Tabulated formation energy, degree of spin polarisation near the Fermi level and net spin moment per atom for crystals of space group I4/mmm that contain antimony

Collected below are the formation energy, degree of spin polarisation near the Fermi level and net spin moment per atom of 9 crystals of space group I4/mmm that contain antimony, obtained from PBE calculations carried out with VASP.

| crystal | formation energy (eV/atom) | degree of spin polarisation (%) | net moment per atom (μB) |
|---|---|---|---|
| CaMnSb2 | -0.404 | 4.1 | 0.870 |
| YFe2Sb2 | -0.216 | 45.1 | 1.075 |
| SmFe2Sb2 | -0.267 | 48.6 | 2.221 |
| GdFe2Sb2 | -0.244 | 51.5 | 2.482 |
| Ce2Sb | -0.749 | 54.8 | 0.507 |
| NdFe2Sb2 | -0.281 | 62.6 | 1.727 |
| PrNi2Sb2 | -0.608 | 75.5 | 0.471 |
| PrPd2Sb2 | -0.776 | 81.6 | 0.475 |
| Nd2SbO2 | -2.578 | 91.2 | 1.222 |

- Of the crystals listed, YFe2Sb2 has the highest formation energy, at -0.216 eV/atom, and Nd2SbO2 the lowest, at -2.578 eV/atom.
- The table shows a general tendency for the formation energy to decrease with increasing degree of spin polarisation near the Fermi level, even if individual crystals depart from it.
- Counter to this trend, the degree of spin polarisation near the Fermi level of GdFe2Sb2 (51.5 %) is higher than that of CaMnSb2 (4.1 %), and yet the formation energy of GdFe2Sb2 (-0.244 eV/atom) is higher than that of CaMnSb2 (-0.404 eV/atom).
- Averaged over the 4 crystals that contain iron, the formation energy is -0.252 eV/atom, whereas the others average -1.023 eV/atom.